# Table of density and volume per atom for crystals of three elements

The density and volume per atom given here for 13 crystals of three elements are results of PBE calculations run in SIESTA. The mean atomic mass is not a result of the calculations but follows from the formula.

| crystal | density (g/cm³) | volume per atom (Å³) | mean atomic mass (u) |
|---|---|---|---|
| ScGaO3 (R3c) | 4.87 | 11.09 | 32.5 |
| Zr2NbO6 (I4/mmm) | 6.24 | 10.98 | 41.3 |
| Ti3NbSi4 (Pmmm) | 4.80 | 15.10 | 43.6 |
| SrCu2O3 (Cmmm) | 5.23 | 13.89 | 43.8 |
| HfTiO4 (Pnc2) | 6.95 | 11.55 | 48.4 |
| Nb4C3N (Fmm2) | 7.61 | 11.50 | 52.7 |
| CsCu4S3 (P4/mmm) | 5.23 | 19.18 | 60.4 |
| LaTaO4 (Cmc2_1) | 7.57 | 14.03 | 64.0 |
| TaAgO3 (R-3c) | 8.97 | 12.47 | 67.4 |
| Ga3InAs4 (Pm) | 5.03 | 25.75 | 78.0 |
| BaPbO3 (P6_3/mmc) | 7.06 | 18.46 | 78.5 |
| Mg3BiSb (P3m1) | 4.78 | 28.04 | 80.7 |
| Cu5AuSn6 (C2/m) | 8.43 | 20.15 | 102.2 |

A larger volume per atom mostly goes with a higher mean atomic mass in this table. An exception appears when Ti3NbSi4 is compared with Nb4C3N. With a volume per atom of 15.10 Å³ against 11.50 Å³, Ti3NbSi4 has the larger volume per atom, while its mean atomic mass (43.6 u) is lower than that of Nb4C3N (52.7 u). The volume per atom ranges from 10.98 Å³ for Zr2NbO6 to 28.04 Å³ for Mg3BiSb.